This table contains 12 crystals that contain sulfur. Their effective hole mass, volume per atom, minimum direct gap and effective electron mass were not taken from experiment but calculated with SCAN in GPAW 26.7.0.

```
crystal      structure  hole mass (mₑ)  volume per atom (Å³)  minimum direct gap (eV)  electron mass (mₑ)
Y2Se2S           P-6m2            0.32                 29.61                      1.9                0.81
PbS          rock salt            0.14                 26.35                      0.6                0.16
Cd4SeS3          P-43m            0.30                 25.92                      1.3                0.13
ScCdPS             R3m            1.79                 25.40                      2.5                0.27
CdS        zinc blende            0.34                 25.07                      1.5                0.15
K3SF             Pm-3m            1.09                 24.84                      3.1                0.35
CaS          rock salt            0.53                 23.02                      3.7                0.43
Sc2BeP2S         P-6m2            0.43                 21.23                      1.5                0.64
ZnS           wurtzite            0.49                 19.34                      2.8                0.20
MgS          rock salt            0.53                 17.56                      4.7                0.36
Zr2Si2SO7           Cm            1.60                 12.33                      3.6                1.76
Hf2Si2SO7           Cm            1.54                 12.12                      4.2                1.60
```

- The volume per atom and the minimum direct gap largely run in opposite directions: the larger the minimum direct gap, the smaller the volume per atom in most cases.
- Against this tendency, the volume per atom of ScCdPS (25.40 Å³) is larger than that of Sc2BeP2S (21.23 Å³), even though the minimum direct gap of ScCdPS (2.5 eV) is larger than that of Sc2BeP2S (1.5 eV).
- Of all entries, Y2Se2S has the largest volume per atom, at 29.61 Å³, and Hf2Si2SO7 the smallest, at 12.12 Å³.